# Crystals that contain sulfur and their calculated minimum direct gaps

For 9 crystals that contain sulfur, the minimum direct gaps given below were obtained from vdW-DF-C09 calculations performed in SIESTA 5.4.2. Structural relaxation preceded the calculations and was carried out with PBEsol. The mean atomic mass requires no calculation, since it is fixed by the chemical formula.

```
crystal	minimum direct gap (eV)	mean atomic mass (u)
Pb4Se3S (Pmmm)	0.3	137.22
Cd5Te4S (R3m)	0.3	110.45
LaLuMgS4 (I4mm)	2.0	66.63
Rb2S (Pnma)	2.1	67.67
Na2S (Pnma)	2.2	26.01
CsLaS2 (R-3m)	2.5	83.98
RbLaS2 (R-3m)	2.6	72.12
KLaS2 (R-3m)	2.7	60.53
Li2S (Pnma)	4.1	15.31
```

Crystals with a larger minimum direct gap tend to have a lower mean atomic mass. The tendency does not hold for CsLaS2 relative to LaLuMgS4: with 2.5 eV against 2.0 eV, CsLaS2 has the larger minimum direct gap, but its mean atomic mass of 83.98 u is higher than that of LaLuMgS4, 66.63 u.

RbLaS2 and Na2S do not follow the tendency either. The minimum direct gap of RbLaS2 (2.6 eV) is larger than that of Na2S (2.2 eV), and the mean atomic mass of RbLaS2 (72.12 u) is nevertheless higher than that of Na2S (26.01 u). The minimum direct gap decreases monotonically along KLaS2 2.7 eV, RbLaS2 2.6 eV, CsLaS2 2.5 eV, a series in which a single element is replaced by the next one down its group.